Sheets that contain selenium compared by band gap and effective electron mass

For 8 sheets that contain selenium we calculated the band gap and effective electron mass with r2SCAN+D4, using VASP. The results are collected in the table below. Structural relaxation was done separately, with PBE+D3(BJ), ahead of the calculations reported here.

| crystal | form | band gap (eV) | electron mass (mₑ) |
|---|---|---|---|
| Sb4Te3Se3 | single layer | 0.90 | 0.150 |
| InSbSe3 | single layer | 1.00 | 0.153 |
| GaIn3Se4 | 2 layers | 1.46 | 0.169 |
| GaSe | single layer | 2.54 | 0.172 |
| In6TeSe4S | 2 layers | 1.46 | 0.179 |
| Ga2In4Se5S | 2 layers | 1.52 | 0.184 |
| In4Se3S | 2 layers | 1.52 | 0.190 |
| InSe | single layer | 2.11 | 0.203 |

In most rows, a larger effective electron mass is paired with a larger band gap. Treat this as a tendency, not a rule. In4Se3S and GaSe go against this tendency. The effective electron mass of In4Se3S (0.190 mₑ) is larger than that of GaSe (0.172 mₑ), yet its band gap (1.52 eV) is smaller than the band gap of GaSe (2.54 eV). Of the crystals listed, GaSe has the largest band gap (2.54 eV) and Sb4Te3Se3 has the smallest band gap (0.90 eV).